# Calculated band gaps for a set of crystals of space group C2/m

Calculations with r2SCAN in GPAW provided the band gaps of the 14 crystals of space group C2/m collected in the following table. Of the quantities listed, the mean atomic mass alone is taken from the formula and not from the calculations.

| crystal | band gap (eV) | mean atomic mass (u) |
|---|---|---|
| Hf2Al2O7 | 4.132 | 47.54 |
| YAl5N6 | 2.418 | 25.65 |
| Al3Cu4 | 0.000 | 47.88 |
| Ta2NbAl9 | 0.000 | 58.14 |
| ZnPb2O3 | 2.149 | 87.96 |
| HfSiSn2O8 | 3.221 | 47.67 |
| TaNb3C4 | 0.000 | 63.46 |
| Li2CO3 | 5.315 | 12.31 |
| Ag2CO3 | 0.747 | 45.96 |
| Y2Ti2O7 | 4.375 | 35.05 |
| Zr6C5 | 0.000 | 55.22 |
| ZnCd5Te6 | 0.000 | 116.09 |
| Na4PtRuSb4 | 0.000 | 87.52 |
| YCu3Au2O6 | 0.644 | 64.12 |

The band gap and the mean atomic mass vary largely in opposite directions: a larger band gap usually coincides with a lower mean atomic mass. A counterexample is provided by ZnPb2O3 and Al3Cu4. With a band gap of 2.149 eV, ZnPb2O3 exceeds the 0.000 eV of Al3Cu4 in this respect, yet its mean atomic mass is higher: 87.96 u, as opposed to 47.88 u for Al3Cu4.